This page collects calculated mean nearest-neighbour distance and density for 13 crystals of space group R-3m. The calculations used PET-OMat-S as implemented in UPET 0.3.1. The mean atomic mass is not a calculated result. It follows from the formula.

```
crystal    mean atomic mass (u)  mean nearest-neighbour distance (Å)  density (g/cm³)
Al                         27.0                               2.6303             1.89
AlP                        29.0                               2.3160             2.24
KNdTe2                    109.6                               3.2943             4.76
NaGaO2                     31.2                               2.1353             4.83
ZrTiN2                     41.8                               2.1956             6.36
KBiO2                      70.0                               2.5429             6.47
YGa4N5                     43.8                               2.1907             6.76
Pb5Te3Se2                 157.7                               3.2008             7.89
Co3PtSiS2                  66.3                               2.2751             8.23
Cs4Au7Sn2                 165.2                               3.0143             8.30
Nb4Te3                    107.8                               2.8414             8.43
Ta2AlC                    100.2                               2.3608            11.28
Ta7Co6                    124.6                               2.5612            14.42
```

The highest density in the table belongs to Ta7Co6 (14.42 g/cm³), the lowest to Al (1.89 g/cm³). The density mostly follows the mean atomic mass. A crystal whose mean atomic mass is higher usually also has a higher density.

KNdTe2 goes against this tendency. Its mean atomic mass is higher than that of YGa4N5 (109.6 u against 43.8 u), yet its density is lower (4.76 g/cm³ against 6.76 g/cm³). Volume per atom explains why KNdTe2 is less dense than YGa4N5. It is 38.3 Å³ for KNdTe2 and 10.8 Å³ for YGa4N5, a large enough gap to offset the heavier atoms of KNdTe2. A further case is Pb5Te3Se2 against Ta2AlC: mean atomic mass of 157.7 u for Pb5Te3Se2 and 100.2 u for Ta2AlC, so Pb5Te3Se2 has the higher mean atomic mass, whereas the density of Pb5Te3Se2 is lower (7.89 g/cm³ against 11.28 g/cm³). The lower density of Pb5Te3Se2 comes from the space its atoms occupy. Its volume per atom is 33.2 Å³, compared with 14.8 Å³ for Ta2AlC, and this outweighs its heavier atoms.